## Overview of density, Young's modulus, volume per atom and bulk modulus for crystals that contain zirconium

For 10 crystals that contain zirconium, the table lists density, Young's modulus, volume per atom and bulk modulus. These are calculated values, obtained with SevenNet-l3i5 in SevenNet.

| crystal | structure | density (g/cm³) | Young's modulus (GPa) | volume per atom (Å³) | bulk modulus (GPa) |
|---|---|---|---|---|---|
| ZrHf3C4 | Pm-3m | 11.009 | 406 | 12.722 | 236.80 |
| Zr2Hf3B4N | R3m | 9.297 | 240 | 13.845 | 194.34 |
| Zr2GaNi8Ag | R3m | 8.688 | 142 | 13.213 | 194.14 |
| ZrHfTi2N4 | C2/m | 8.076 | 319 | 10.833 | 249.19 |
| Zr3HfC4 | Pm-3m | 7.971 | 380 | 13.026 | 228.73 |
| ZrHfCoNi3Si4 | P2 | 7.494 | 153 | 13.673 | 192.21 |
| SrZrCo4Ge4 | C2/m | 7.357 | 116 | 15.914 | 121.73 |
| ZrTiSn2O6 | P4/mmm | 5.794 | 189 | 13.542 | 162.25 |
| ZrGe3Sn4 | P3m1 | 5.425 | 27 | 29.996 | 55.05 |
| Na2CaZrS4 | Pc | 2.909 | 63 | 21.799 | 49.72 |

Of all the crystals here, ZrGe3Sn4 has the largest volume per atom (29.996 Å³) and ZrHfTi2N4 the smallest (10.833 Å³). The table suggests that the bulk modulus tends to be lower in crystals whose volume per atom is larger, at least as a rule. Take Zr2Hf3B4N and ZrTiSn2O6, which do not fit: the volume per atom of Zr2Hf3B4N is larger (13.845 Å³, against 13.542 Å³ for ZrTiSn2O6), whilst its bulk modulus is higher (194.34 GPa, against 162.25 GPa). If you take the 5 crystals that contain hafnium, their mean volume per atom comes to 12.820 Å³, against 18.893 Å³ for the remainder.